The following table holds calculated values of the density, volume per atom and effective electron mass for 8 crystals that contain selenium. The calculations were done with PBEsol in VASP. The column with the mean atomic mass is given by the formula alone and is not a calculated result.

```
crystal     structure  density (g/cm³)  volume per atom (Å³)  electron mass (mₑ)  mean atomic mass (u)
Mg4Te2SeS          Cm             3.37                28.546                 0.2                  57.9
La3Se4Br         C2/m             5.52                30.563                 0.6                 101.6
Mg3Se2S         P-3m1             3.78                19.236                 0.3                  43.8
Zn4TeSeS2       I-42m             5.01                22.040                 0.1                  66.5
MnCdTeSe           Cm             5.34                29.089                 0.1                  93.5
Ca4Te3Se        Pm-3m             4.32                29.878                 0.3                  77.8
In8SeS7            Cm             5.41                23.433                 0.2                  76.4
Na2Cd3SeS3        R3m             4.07                25.310                 0.2                  62.0
```

Of all crystals listed, La3Se4Br has the largest volume per atom, at 30.563 Å³, and Mg3Se2S the smallest, at 19.236 Å³. The mean atomic mass and the volume per atom broadly rise together: the crystals with a higher mean atomic mass mostly have a larger volume per atom. An exception is seen with Zn4TeSeS2 and Mg4Te2SeS: Zn4TeSeS2 has the higher mean atomic mass (66.5 u against 57.9 u), yet its volume per atom (22.040 Å³) is smaller than that of Mg4Te2SeS (28.546 Å³). A mean volume per atom of 23.713 Å³ is found for the 5 crystals that contain sulfur, compared with 29.843 Å³ for the rest.